The change in volume per atom, distance to the site's neighbours and gap between filled and empty levels given here for 8 cobalt-doped crystals were obtained by calculation, with rVV10 as the method and the unnamed code as the code.

```
crystal  crystal structure                      defect  change in volume (%)  mean distance to neighbours (Å)  gap between filled and empty levels (eV)
SnS2             CdI2 type  Co-doped, cell of 27 atoms                  -5.0                            2.335                                     0.000
HfS2             CdI2 type  Co-doped, cell of 27 atoms                  -3.6                            2.392                                     0.000
SnSe2            CdI2 type  Co-doped, cell of 27 atoms                  -3.2                            2.465                                     0.000
GaSe                 P-6m2  Co-doped, cell of 32 atoms                  -1.4                            2.378                                     0.053
Sb2S3                 Pnma  Co-doped, cell of 40 atoms                  -1.2                            2.294                                     0.619
CrCl3                  R-3  Co-doped, cell of 32 atoms                  -1.0                            2.286                                     1.239
GeSe                  Pnma  Co-doped, cell of 32 atoms                  -0.5                            2.382                                     0.168
NiO2             CdI2 type  Co-doped, cell of 54 atoms                  -0.1                            1.889                                     0.248
```

Looking at the distance to the site's neighbours column, Co-doped SnSe2 stands at the top with 2.465 Å, whereas Co-doped NiO2, at 1.889 Å, has the smallest distance to the site's neighbours of the table. As a broad tendency, the crystals with a larger gap between filled and empty levels are the ones with a smaller distance to the site's neighbours, though not in every case.

One exception is Co-doped GeSe compared with Co-doped SnS2. Although the gap between filled and empty levels of Co-doped GeSe is larger, at 0.168 eV against 0.000 eV, its distance to the site's neighbours of 2.382 Å is larger than the 2.335 Å of Co-doped SnS2. The 3 crystals that contain selenium have a mean distance to the site's neighbours of 2.408 Å, while the remaining crystals average 2.239 Å.